Please find below the elastic constant C11, minimum optical phonon frequency, maximum zone-centre phonon frequency without LO shift and elastic constant C33 of 17 crystals that contain indium, which I calculated with GFN1-xTB in tblite 0.8.0.

| crystal | structure | C11 (GPa) | min. optical phonon at Γ (cm⁻¹) | max. phonon at Γ, no LO shift (cm⁻¹) | C33 (GPa) |
|---|---|---|---|---|---|
| AlGa2In3P6 | P3m1 | 110.1 | 32.6 | 386.72 | 145.51 |
| AlInP2 | P3m1 | 110.4 | 54.0 | 371.81 | 136.37 |
| Ga2In3P5 | R3m | 112.2 | 37.1 | 368.43 | 132.91 |
| Ga3In3AsP5 | P3m1 | 103.0 | 22.0 | 360.46 | 131.43 |
| Al3In2P5 | R3m | 113.3 | 36.0 | 403.03 | 126.06 |
| Al3In4P7 | R3m | 109.0 | 29.4 | 389.98 | 122.88 |
| Ga5InSbAs5 | P3m1 | 92.1 | 23.5 | 256.17 | 122.67 |
| Ga5InAs6 | R3 | 98.8 | 39.9 | 239.08 | 120.30 |
| GaIn6P7 | R3m | 106.8 | 28.2 | 361.78 | 120.10 |
| In6AsP5 | R3 | 98.4 | 41.0 | 340.10 | 119.96 |
| Al3In2AsP4 | R3m | 108.3 | 27.4 | 424.16 | 119.58 |
| Al2In3P5 | R3m | 109.6 | 34.7 | 390.31 | 118.26 |
| In5AsP4 | R3m | 99.5 | 26.1 | 349.21 | 105.51 |
| Al2In3As3P2 | R3m | 92.5 | 17.1 | 394.12 | 99.45 |
| Al5In2P7 | I-4m2 | 118.8 | 45.7 | 397.14 | 95.30 |
| Al2InP3 | I-4m2 | 118.7 | 70.6 | 376.80 | 93.81 |
| Ga2InAs2P | I-4m2 | 107.0 | 39.2 | 320.21 | 91.97 |

The elastic constant C33 ranges from 91.97 GPa for Ga2InAs2P to 145.51 GPa for AlGa2In3P6. The minimum optical phonon frequency does not follow the elastic constant C33 in any clear way here. Al5In2P7 and Al2InP3 have nearly the same elastic constant C33 (95.30 GPa and 93.81 GPa) but clearly different values of minimum optical phonon frequency (45.7 cm⁻¹ and 70.6 cm⁻¹). Please bear in mind that some of these crystals exist only on paper, and calculations of this kind cannot show whether all of them can be made.